Calculations with PBEsol in SIESTA supply the density of states near the Fermi level and substitution energy of the 6 silver-doped crystals that contain copper gathered in the following table.

\begin{tabular}{lrrrr}
\hline
crystal & crystal structure & defect & DOS within 0.4 eV of the Fermi level (states/eV per atom) & substitution energy (eV) \\
\hline
Al4CuRu & I422 & Ag-doped, cell of 24 atoms & 0.4 & 1.63 \\
Ba2LaTaCu2O8 & P4/mmm & Ag-doped, cell of 28 atoms & 0.1 & 1.09 \\
Cu3AsS4 & P-43m & Ag-doped, cell of 32 atoms & 0.4 & 0.59 \\
TiAl3Cu & P3m1 & Ag-doped, cell of 30 atoms & 0.6 & 0.55 \\
ZrTiCu2 & Cm & Ag-doped, cell of 24 atoms & 1.1 & 0.42 \\
CuSe2 & Pnnm & Ag-doped, cell of 24 atoms & 0.5 & 0.28 \\
\hline
\end{tabular}

As a rule, the density of states near the Fermi level tends to be lower where the substitution energy is higher. An exception appears with Ag-doped Al4CuRu and Ag-doped Ba2LaTaCu2O8. Although Ag-doped Al4CuRu has the higher substitution energy (1.63 eV against 1.09 eV), its density of states near the Fermi level of 0.4 states/eV per atom is higher than the 0.1 states/eV per atom of Ag-doped Ba2LaTaCu2O8. Between Ag-doped Ba2LaTaCu2O8 and Ag-doped ZrTiCu2 lies the full spread in density of states near the Fermi level, from 0.1 states/eV per atom to 1.1 states/eV per atom.

Only neutral defects are treated, and their energies are for atoms exchanged with the pure elements.